Results for films with (010) faces that contain selenium: ionisation energy and minimum direct gap

Calculations with r2SCAN, carried out in the unnamed plane-wave code, provided the ionisation energy and minimum direct gap of the 15 films with (010) faces that contain selenium given in the table.

| crystal | crystal structure | film | ionisation energy (eV) | minimum direct gap (eV) |
|---|---|---|---|---|
| Ga2HgSe2(010) | – | 9 Å, Se at the surface | 5.146 | 1.09 |
| SrAgBiSe3(010) | P2_1/m | 6.3 Å | 4.907 | 1.20 |
| Ga10Hg5Te4Se6(010) | – | 9 Å, Te at the surface | 4.911 | 0.79 |
| InCdAgSe3(010) | Cm | 10.7 Å | 5.708 | 1.28 |
| Cd2HgSeS2(010) | Cm | 6.2 Å | 5.902 | 1.69 |
| Mg6Se5S(010) | C2/m | 5.7 Å | 4.766 | 0.79 |
| Ag2SiSe3(010) | Cmc2_1 | 10.8 Å | 5.541 | 1.61 |
| Mg2CdSe3(010) | Cc | 6.3 Å | 6.186 | 2.79 |
| Cd2Hg3Te3Se2(010) | Cm | 4.6 Å | 5.497 | 1.78 |
| Sc2Ge2Te4Se(010) | Cm | 8.6 Å | 5.014 | 1.37 |
| Pb7Se2S5(010) | C2/m | 8.5 Å | 4.574 | 0.83 |
| Ag2SnTe2Se(010) | Cmc2_1 | 13.4 Å | 5.082 | 0.57 |
| Zr2SeO3(010) | – | 10 Å, Se at the surface | 6.795 | 2.31 |
| Sc2GeTe3Se(010) | Imm2 | 11.6 Å | 4.707 | 0.90 |
| AgSbSe(010) | Pnma | 6.4 Å | 5.114 | 1.01 |

- In general, a larger minimum direct gap is accompanied by a higher ionisation energy.
- An exception to this trend is Sc2GeTe3Se(010): its minimum direct gap is larger than that of Ag2SnTe2Se(010) (0.90 eV vs 0.57 eV), yet its ionisation energy is lower (4.707 eV vs 5.082 eV).
- The minimum direct gap ranges from 0.57 eV for Ag2SnTe2Se(010) to 2.79 eV for Mg2CdSe3(010).